# Calculated mean nearest-neighbour distance, Fermi velocity, density and density of states near the Fermi level of crystals that contain tin

Using VASP at the PBEsol level, the mean nearest-neighbour distance, Fermi velocity, density and density of states near the Fermi level were worked out for 8 crystals that contain tin, as the table shows.

```
crystal	mean nearest-neighbour distance (Å)	mean Fermi velocity (×10⁵ m/s)	density (g/cm³)	DOS within 0.2 eV of the Fermi level (states/eV per atom)
SnC (WC type)	2.4327	8.062	7.61	0.46
TiSnS (P3m1)	2.5484	3.940	5.79	0.56
ZnPt2Sn (F-43m)	2.7665	6.831	14.63	0.50
Li2AgSn (Heusler)	2.7753	10.840	6.07	0.28
GeSnSbCl (Amm2)	2.8896	6.344	5.90	0.46
InSn3 (Fm-3m)	3.2468	10.702	7.42	0.58
SnTe (CsCl type)	3.2988	8.121	7.40	0.69
ThSn (CsCl type)	3.3133	3.636	10.40	1.65
```

The mean nearest-neighbour distance ranged from 2.4327 Å for SnC to 3.3133 Å for ThSn. Crystals with a higher density of states near the Fermi level mostly had a larger mean nearest-neighbour distance as well. The tendency did not hold for TiSnS and GeSnSbCl. Although TiSnS had the higher density of states near the Fermi level, 0.56 states/eV per atom against 0.46 states/eV per atom, its mean nearest-neighbour distance was smaller (2.5484 Å against 2.8896 Å).